### Calculated work function, mean nearest-neighbour distance and density of states near the Fermi level for films that contain silver

The table lists the work function, mean nearest-neighbour distance and density of states near the Fermi level of 7 films that contain silver. All values were calculated with vdW-DF-C09 in SIESTA 5.4.2.

```
crystal,crystal structure,film,work function (eV),mean nearest-neighbour distance (Å),DOS within 0.2 eV of the Fermi level (states/eV per atom)
Li4Cd2CuAg(110),–,"9 Å, Cu at the surface",3.281,2.6420,0.52
Li4Cd2AgHg(110),–,"9 Å, Hg at the surface",3.290,2.8090,0.42
Li4Cd2AgAu(110),–,"9 Å, Au at the surface",3.374,2.7339,0.49
Li2CdAg(110),–,"9 Å, Ag at the surface",3.415,2.7584,0.52
TiNbAl2Ag4(110),–,"8 Å, Nb at the surface",4.283,2.7157,0.80
TiTaAl2Ag4(110),–,"8 Å, Ta at the surface",4.370,2.6914,0.66
Ag3O4(010),P2_1/c,13.8 Å,6.240,2.0518,0.53
```

In most cases a higher density of states near the Fermi level goes with a larger work function. This is a tendency, not a law. An exception: TiNbAl2Ag4(110) has a higher density of states near the Fermi level than Ag3O4(010) (0.80 states/eV per atom against 0.53 states/eV per atom). Its work function is smaller all the same (4.283 eV against 6.240 eV).

The mean density of states near the Fermi level is 0.49 states/eV per atom for the 4 crystals that contain cadmium, and 0.66 states/eV per atom for the rest. TiNbAl2Ag4(110) has the highest density of states near the Fermi level in the table, 0.80 states/eV per atom. Li4Cd2AgHg(110) has the lowest density of states near the Fermi level, 0.42 states/eV per atom.